Calculated band gap and ionisation energy of single layers that contain fluorine

Here we look at 9 single layers that contain fluorine. Their band gap and ionisation energy, given in the table, come from calculations with PBE carried out in VASP 6.6.1.

| crystal | band gap (eV) | ionisation energy (eV) |
|---|---|---|
| TlF | 3.62 | 5.69 |
| BaSn2PbF8 | 4.37 | 6.02 |
| PbIF | 2.32 | 6.56 |
| ZrSnF6 | 4.92 | 6.96 |
| CuAuO4F2 | 1.10 | 7.01 |
| ZnCdF4 | 3.88 | 8.83 |
| CdF2 | 3.83 | 8.83 |
| H3OF | 7.06 | 8.83 |
| SnPbF8 | 2.54 | 10.34 |

In this set of crystals, knowing the band gap tells us little about the ionisation energy. The ionisation energy ranges from 5.69 eV for TlF up to 10.34 eV for SnPbF8.